The table below lists the electron affinity, minimum direct gap and ionisation energy of 8 films that contain fluorine, calculated with LDA in Quantum ESPRESSO. The crystal structures used in these calculations had previously been relaxed with PBE.

```
crystal       crystal structure                     film  electron affinity (eV)  minimum direct gap (eV)  ionisation energy (eV)
Ca2ClF3(010)                  –   8 Å, Cl at the surface                   3.900                     3.12                     7.0
Rb2K3F5(001)                  –  14 Å, Rb at the surface                   0.874                     5.05                     5.8
Ca2HF3(010)                   –    8 Å, H at the surface                   2.689                     3.39                     5.5
K3Ag2F5(001)                  –  14 Å, Ag at the surface                   5.059                     2.41                     6.5
CaF2(010)                     –    8 Å, F at the surface                   2.837                     5.48                     8.3
KF(001)                       –   14 Å, K at the surface                   1.074                     5.30                     6.4
Ca2BrF3(010)                  –   8 Å, Br at the surface                   4.076                     2.09                     6.2
PbF2(111)              fluorite                   10.4 Å                   3.025                     4.17                     7.1
```

A larger electron affinity mostly goes together with a smaller minimum direct gap in this table. Not every pair follows the trend, however. CaF2(010) has a larger electron affinity than Rb2K3F5(001), with 2.837 eV compared with 0.874 eV, but its minimum direct gap of 5.48 eV is larger than the 5.05 eV of Rb2K3F5(001).